Calculations with r2SCAN in VASP supplied the effective electron mass, volume per atom and band gap of the 19 crystals of space group I-42m shown in the table.

| crystal | electron mass (mₑ) | volume per atom (Å³) | band gap (eV) |
|---|---|---|---|
| Rb3VO8 | 3.951 | 15.901 | 1.47 |
| Hf2TiNbO8 | 2.350 | 10.660 | 0.86 |
| Cs3TaO8 | 1.173 | 19.132 | 3.76 |
| HfAl2PbO6 | 1.009 | 10.289 | 2.78 |
| LaLuGa2O6 | 0.828 | 11.263 | 4.34 |
| LaLuAl2O6 | 0.674 | 10.393 | 4.35 |
| Li3BiO4 | 0.529 | 11.857 | 1.88 |
| KZr2BiO6 | 0.482 | 13.775 | 2.78 |
| MgBe3O4 | 0.477 | 7.954 | 6.68 |
| SrAl2SnO6 | 0.373 | 10.325 | 1.44 |
| B4SbP3 | 0.302 | 13.017 | 1.17 |
| Na2BeSnSe4 | 0.232 | 26.355 | 0.82 |
| Mg4Te3Se | 0.231 | 31.659 | 2.87 |
| Mg2InCuS4 | 0.229 | 21.883 | 1.56 |
| Mg2AlCuSe4 | 0.184 | 23.838 | 1.96 |
| ZnBeSi2As4 | 0.171 | 20.099 | 0.79 |
| ZnIn2Te4 | 0.126 | 34.480 | 1.07 |
| Mn2GaAgSe4 | 0.102 | 25.198 | 0.86 |
| MgAg2SnSe4 | 0.096 | 27.367 | 0.44 |

The volume per atom ranges from 7.954 Å³ for MgBe3O4 to 34.480 Å³ for ZnIn2Te4. On the whole, the volume per atom falls as the effective electron mass rises, though the trend admits exceptions. Take Rb3VO8 and MgBe3O4. The effective electron mass of Rb3VO8 is larger, 3.951 mₑ against 0.477 mₑ, but its volume per atom, 15.901 Å³, is larger than that of MgBe3O4, 7.954 Å³.

Such calculations leave open whether each of these crystals can be synthesized. Some of them have been described only theoretically.